Work function and density of states near the Fermi level of films that contain nickel

For 15 films that contain nickel, the work function and density of states near the Fermi level were calculated with RPBE in SIESTA and collected in the table below. Relaxed structures were taken from prior PBEsol calculations.

```
crystal,crystal structure,film,work function (eV),DOS within 0.2 eV of the Fermi level (states/eV per atom)
NiCu(11-20),R-3m,4.9 Å,3.902,1.2
CoNiPd(11-20),P3m1,6.5 Å,4.125,1.1
CoNiCu(11-20),P3m1,4.9 Å,3.987,1.1
AlGaNi6(111),–,"8 Å, Al at the surface",4.463,1.0
GaNi3(111),–,"8 Å, Ga at the surface",4.412,1.0
FeNi(101),P4/mmm,10.1 Å,4.585,0.8
SrNi2As2(101),I4/mmm,11.4 Å,4.141,0.6
CoNi2Si6(001),Immm,5.7 Å,4.760,0.6
NiRuSi2(110),P4/mmm,8.2 Å,4.468,0.6
FeNiB2(010),Amm2,7.1 Å,4.314,0.5
Ni2AsP(010),C2/m,7.0 Å,4.530,0.5
NiPtSiGe(100),Pmn2_1,5.2 Å,4.240,0.5
GaNi2Bi(010),Pmc2_1,12.0 Å,3.860,0.4
NiSi(001),P2_13,8.9 Å,4.519,0.3
NiSi2(111),fluorite,18.7 Å,4.375,0.3
```

Across these crystals, the density of states near the Fermi level and the work function varied without any clear relation to each other. The 5 crystals that contain silicon averaged 4.472 eV in work function, while all other crystals averaged 4.232 eV. Of all entries, CoNi2Si6(001) had the largest work function, at 4.760 eV, and GaNi2Bi(010) the smallest, at 3.860 eV.